**Table of volume per atom and density for crystals of three elements**

This table lists the volume per atom and density of 18 crystals of three elements, as calculated with PBE in SIESTA. Unlike the other columns, the mean atomic mass comes directly from the formula.

```
crystal	mean atomic mass (u)	volume per atom (Å³)	density (g/cm³)
AlGaO3 (R3c)	29	9.45	5.1
ZrNb5N6 (R32)	53	11.02	8.0
LaCoO3 (Imma)	49	11.53	7.1
Ca5ZnO6 (P2/m)	30	13.47	3.7
ScBiO3 (R3c)	60	14.09	7.1
AlCuRh (Fmmm)	64	14.15	7.6
ZrHfO4 (Pmma)	56	14.44	6.4
Al5CuW2 (P4/mmm)	71	14.83	7.9
NaAgO (half-Heusler)	49	15.58	5.2
Zr2N2O (I4/mmm)	45	18.02	4.2
MgScAg2 (P4/mmm)	71	19.61	6.0
Ga3BAs4 (R3m)	65	21.62	5.0
CaCdGe (P-62m)	75	23.65	5.3
In4SeS5 (C2)	70	24.07	4.8
LaAuGe (P6_3mc)	136	24.27	9.3
Na3Au3Sb2 (R-3m)	113	25.72	7.3
GaIn3As4 (R3m)	89	28.64	5.2
HfSnO4 (F-43m)	60	30.46	3.3
```

Mean atomic mass and volume per atom tend to rise together here: a larger volume per atom mostly comes with a higher mean atomic mass. Against the tendency, Zr2N2O has a larger volume per atom than ScBiO3 (18.02 Å³ against 14.09 Å³) and still a mean atomic mass that is lower, 45 u against 60 u.